### Films that contain copper: calculated density of states near the Fermi level and net spin moment per atom

Listed are 9 films that contain copper with their density of states near the Fermi level and net spin moment per atom, as calculated by RPBE in GPAW. The crystal structures had been relaxed beforehand with PBEsol.

| crystal | crystal structure | film | DOS within 0.2 eV of the Fermi level (states/eV per atom) | net moment per atom (μB) |
|---|---|---|---|---|
| MgFeCuMo(110) | P4mm | 3.7 Å | 0.625 | 0.659 |
| Mn2FeCuPd2Si2(110) | – | 8 Å, Cu at the surface | 0.487 | 1.144 |
| CoCu(10-10) | NiAs type | 8.5 Å | 0.912 | 0.804 |
| FeCu(110) | P4/mmm | 8.7 Å | 0.850 | 1.374 |
| Co3Cu2Si4(110) | – | 11 Å, Cu at the surface | 0.562 | 0.046 |
| CoCu2(100) | C2/m | 6.1 Å | 0.987 | 0.524 |
| Co3CuAg2(11-20) | – | 8 Å, Cu at the surface | 0.952 | 0.846 |
| CoNiCu(100) | – | 12 Å, Co at the surface | 1.014 | 0.742 |
| Co3Cu2(001) | – | 9 Å, Cu at the surface | 0.950 | 0.966 |

For the crystals listed, the density of states near the Fermi level shows no clear dependence on the net spin moment per atom. A mean density of states near the Fermi level of 0.654 states/eV per atom is obtained for the 3 crystals that contain iron, compared with 0.896 states/eV per atom for the rest.